SIESTA calculations at the PBEsol level gave the maximum atomic spin moment and maximum gap near the Fermi level of the 9 point defects in crystals that contain silicon listed here. Geometries were relaxed with PBE in a preceding step.

```
crystal,crystal structure,defect,max. spin moment of an atom (μB),max. gap near the Fermi level (eV)
YNbSi2O8,I-4,"In-doped, cell of 24 atoms",0.22,2.255
MgZnSi2N4,P2_1,"N vacancy (site 1 of 4), cell of 31 atoms",0.27,1.789
Ti2Pt2SiGe,R3m,"V-doped, −0.8% biaxial strain in the (0001) plane, cell of 24 atoms",1.18,0.530
Si3GeO8,P-4,"Ga-doped, cell of 24 atoms",0.41,4.244
LuScSi2O7,C2,"F interstitial, cell of 34 atoms",0.11,4.529
ZrSiO4,I4_1/a,"Lu-doped, cell of 24 atoms",0.08,3.929
La3AgSiS7,P6_3,7.14% P,0.51,1.365
HfSiGe2Sn4O16,Fmmm,"Sn vacancy (site 2 of 2), cell of 23 atoms",0.48,1.113
SiC,P6_3mc,"C interstitial, cell of 73 atoms",0.47,0.926
```

The maximum atomic spin moment ranges from 0.08 μB for Lu-doped ZrSiO4 to 1.18 μB for V-doped Ti2Pt2SiGe. The maximum gap near the Fermi level tends to be smaller where the maximum atomic spin moment is larger. Ga-doped Si3GeO8 runs against this: its maximum atomic spin moment is larger than that of In-doped YNbSi2O8 (0.41 μB against 0.22 μB), but its maximum gap near the Fermi level is larger (4.244 eV against 2.255 eV). Mean maximum atomic spin moment: 0.69 μB for the 3 crystals that contain germanium, 0.28 μB for the rest.